Calculated band gaps of crystals that contain oxygen

Here we consider 6 crystals that contain oxygen and report their band gaps, which were calculated at the HSE06@PBE level with GPAW 26.7.0. Before these calculations, the crystal structures had been relaxed with rev-vdW-DF2. The column for mean atomic mass is derived from the chemical formula rather than from the calculations.

| crystal | structure | mean atomic mass (u) | band gap (eV) |
|---|---|---|---|
| CdGeO2 | Pnma | 54.26 | 2.61 |
| Sb2O3 | Pmmn | 58.30 | 2.05 |
| Pb3SO6 | P2_1/m | 74.97 | 3.79 |
| TaPb2SbO6 | Pmm2 | 81.31 | 1.39 |
| CdPbO2 | P4/nmm | 87.90 | 2.35 |
| PbO | Cmce | 111.60 | 2.57 |

Within this table, the band gap and the mean atomic mass show no clear relation to each other. Although the band gap of CdGeO2 (2.61 eV) is close to that of PbO (2.57 eV), the mean atomic mass is quite different: 54.26 u for CdGeO2 against 111.60 u for PbO.